### Crystals of space group P4/nmm compared by mean nearest-neighbour distance, density and minimum direct gap

Calculations with r2SCAN in GPAW give the mean nearest-neighbour distance, density and minimum direct gap shown here. The set holds 8 crystals of space group P4/nmm. The calculations do not give the mean atomic mass. It follows directly from the formula.

| crystal | mean nearest-neighbour distance (Å) | density (g/cm³) | minimum direct gap (eV) | mean atomic mass (u) |
|---|---|---|---|---|
| LiBeBi | 2.74 | 6.4 | 0.732 | 75 |
| NaZnAs | 2.73 | 4.5 | 0.919 | 54 |
| MgCuP | 2.49 | 4.4 | 0.875 | 40 |
| CsNaTe | 3.42 | 3.9 | 2.671 | 94 |
| KMgSb | 3.15 | 3.2 | 1.768 | 62 |
| RbNaS | 3.00 | 2.8 | 3.040 | 47 |
| KLiS | 2.75 | 2.0 | 3.795 | 26 |
| LiBeP | 2.35 | 2.0 | 1.978 | 16 |

In most cases, the mean atomic mass is higher when the mean nearest-neighbour distance is larger. This is a tendency, not a law. Take RbNaS and LiBeBi. RbNaS has the larger mean nearest-neighbour distance, 3.00 Å against 2.74 Å. But its mean atomic mass is lower, 47 u against 75 u.

KLiS and NaZnAs also break the pattern. KLiS has the larger mean nearest-neighbour distance, 2.75 Å against 2.73 Å. Yet its mean atomic mass is lower: 26 u against 54 u. By mean nearest-neighbour distance, LiBeBi and KLiS are almost equal (2.74 Å and 2.75 Å). By mean atomic mass, they are not: 75 u against 26 u. Compare the two ends. CsNaTe shows the largest mean nearest-neighbour distance, 3.42 Å. LiBeP shows the smallest mean nearest-neighbour distance, 2.35 Å.